For 9 films that contain nitrogen, the work function and density of states near the Fermi level were calculated with LDA in SIESTA 5.4.2, and the table gathers the results. Before these calculations, the crystal structures were relaxed with PBE.

| crystal | crystal structure | film | work function (eV) | DOS within 0.2 eV of the Fermi level (states/eV per atom) |
|---|---|---|---|---|
| ZrHfTiN3(010) | Imm2 | 9.0 Å | 2.56 | 0.46 |
| Ti6CN5(001) | Cmmm | 6.4 Å | 3.21 | 0.39 |
| ZrHf3N4(11-20) | R-3m | 8.0 Å | 3.29 | 0.52 |
| TaNb2N3(10-10) | – | 8 Å, Ta at the surface | 3.78 | 0.47 |
| TaMoN(100) | P4/nmm | 7.7 Å | 3.85 | 0.65 |
| NbN(11-20) | WC type | 14.8 Å | 3.92 | 0.36 |
| TaNbCN(010) | Cm | 4.5 Å | 4.00 | 0.69 |
| Ta2NbN3(10-10) | P-62c | 4.5 Å | 4.38 | 0.93 |
| Ta2NbCN2(010) | Amm2 | 4.6 Å | 4.40 | 0.98 |

As a rule, though not without exceptions, the density of states near the Fermi level is higher where the work function is larger. One pair that goes against it is NbN(11-20) and ZrHf3N4(11-20). Although NbN(11-20) has the larger work function, 3.92 eV compared with 3.29 eV, its density of states near the Fermi level of 0.36 states/eV per atom is lower than the 0.52 states/eV per atom of ZrHf3N4(11-20). With work functions of 3.85 eV and 3.92 eV, TaMoN(100) and NbN(11-20) are almost level in work function, but not in density of states near the Fermi level, where they reach 0.65 states/eV per atom and 0.36 states/eV per atom.